We calculated the effective electron mass and band gap of 7 crystals of three elements with PBE, using SIESTA 5.4.2, and collect the results here. Before these calculations, all structures had been relaxed with PBEsol. Unlike the other columns, the mean atomic mass is taken from the formula rather than calculated.

| crystal | structure | mean atomic mass (u) | electron mass (mₑ) | band gap (eV) |
|---|---|---|---|---|
| Zr3SiO8 | Amm2 | 35.8 | 1.3 | 3.4 |
| NbAlO4 | P2_1 | 30.6 | 2.6 | 2.5 |
| SiPb6O8 | P6_3mc | 93.3 | 0.4 | 2.3 |
| MgNiF4 | Cmmm | 26.5 | 2.1 | 1.4 |
| AlIn3O6 | Cm | 46.7 | 0.2 | 1.2 |
| ZnCd7Te8 | P3m1 | 117.1 | 0.1 | 1.0 |
| CrAgS2 | R-3m | 56.0 | 0.5 | 0.8 |

In general, crystals with a higher mean atomic mass have a smaller effective electron mass, although the relation is only approximate. Compare NbAlO4 and MgNiF4. The mean atomic mass is higher for NbAlO4 (30.6 u against 26.5 u), but the effective electron mass of NbAlO4 is larger (2.6 mₑ against 2.1 mₑ), contrary to the trend.